# Computed elastic constant C13 and elastic constant C11 of crystals that contain silicon

For 10 crystals that contain silicon, the elastic constant C13 and elastic constant C11 given below were calculated with HSE06 using the unnamed code. These results say nothing about whether each crystal can be made. Several exist only as calculated structures.

```
crystal             C13 (GPa)  C11 (GPa)
SiO2 (I-42d)            15.67         94
Ca6SiGeO2 (P4/mmm)      27.05        137
LiCdAgSiS4 (I-4)        39.13         74
LaZnSi (P6_3/mmc)       40.80        180
Ga2SiS (I-42d)          47.13        103
CdCuAgSiS4 (I-4)        54.97         93
LuSiO (R-3m)            61.17        226
WSi2 (I4/mmm)           99.18        468
FeSi2 (P4/mmm)         100.28        419
Al3Co4Si (R3)          107.15        350
```

Al3Co4Si has the highest elastic constant C13 in the table, 107.15 GPa, and SiO2 the lowest, 15.67 GPa. A higher elastic constant C11 tends to go with a higher elastic constant C13 in this table. For Ca6SiGeO2 and CdCuAgSiS4, the elastic constant C11 is 137 GPa and 93 GPa, and the elastic constant C13 is 27.05 GPa and 54.97 GPa. Here the crystal with the higher elastic constant C11 has the lower elastic constant C13, against the tendency.